# Electron affinity and ionisation energy for a set of films with (001) faces

We calculated the electron affinity and ionisation energy of 10 films with (001) faces with PBEsol in SIESTA 5.4.2, and the table summarizes the results. We took the structures as relaxed with r2SCAN and did not relax them again.

```
crystal       crystal structure    film  electron affinity (eV)  ionisation energy (eV)
Sc2AlN3(001)             I4/mmm  13.1 Å                     2.8                     2.9
NaSb(001)                P2_1/c   5.5 Å                     2.1                     3.4
MgZnO2(001)            I4_1/amd  10.6 Å                     2.8                     4.4
ZnSb(001)                  Pbca  12.1 Å                     4.2                     4.5
Cu2S(001)              P4_32_12   5.2 Å                     3.4                     4.7
MgH2(001)                rutile  18.0 Å                     2.0                     5.2
YWN3(001)                  C2/c   8.7 Å                     3.8                     5.3
AgReO4(001)              I4_1/a   5.7 Å                     5.1                     7.1
LuVO4(001)               I4_1/a   8.2 Å                     4.7                     7.3
Ta2O5(001)                 C2/c  13.4 Å                     5.3                     8.1
```

Of all the crystals listed, Ta2O5(001) has the largest electron affinity, at 5.3 eV. The smallest value belongs to MgH2(001), at 2.0 eV. The electron affinity and the ionisation energy tend to go together in this table: a larger electron affinity usually comes with a higher ionisation energy. Compare Sc2AlN3(001) with MgH2(001). Although Sc2AlN3(001) has the larger electron affinity (2.8 eV versus 2.0 eV), its ionisation energy of 2.9 eV is lower than the 5.2 eV of MgH2(001). The mean electron affinity is 4.5 eV for the 4 crystals that contain oxygen and 3.0 eV for all others.